**Computed surface energy, work function and mean nearest-neighbour distance in films that contain titanium**

Each of the 7 films that contain titanium below was calculated with PBEsol in the unnamed plane-wave code, and the table gives the resulting surface energy, work function and mean nearest-neighbour distance.

```
crystal           crystal structure    film  surface energy (J/m²)  work function (eV)  mean nearest-neighbour distance (Å)
TiAlCoRu(110)                 F-43m  10.4 Å                   2.75                4.57                               2.4814
TiAl4Co(010)                   Amm2   5.9 Å                   1.77                4.29                               2.5189
TiSi(110)                      Pnma   9.5 Å                   2.09                4.11                               2.4383
Hf2TiN3(100)                 P2_1/m  16.2 Å                   2.89                4.00                               2.1247
ZrTiC2(11-20)                  R-3m   4.8 Å                   3.65                3.70                               2.1539
HfTiNbN3(11-20)                P3m1   7.7 Å                   2.80                3.40                               2.0574
Hf2Ti2C3N(11-20)               R-3m   6.3 Å                   3.42                3.39                               2.0489
```

The mean nearest-neighbour distance and the work function tend to go together. A larger mean nearest-neighbour distance usually comes with a larger work function. This does not hold for TiAl4Co(010) against TiAlCoRu(110). With 2.5189 Å its mean nearest-neighbour distance is larger than the 2.4814 Å of TiAlCoRu(110), but its work function is smaller: 4.29 eV compared with 4.57 eV. The mean work function is 3.60 eV for the 3 crystals that contain nitrogen and 4.17 eV for those that do not. Of the crystals in the table, TiAlCoRu(110) has the largest work function, 4.57 eV, and Hf2Ti2C3N(11-20) the smallest, 3.39 eV.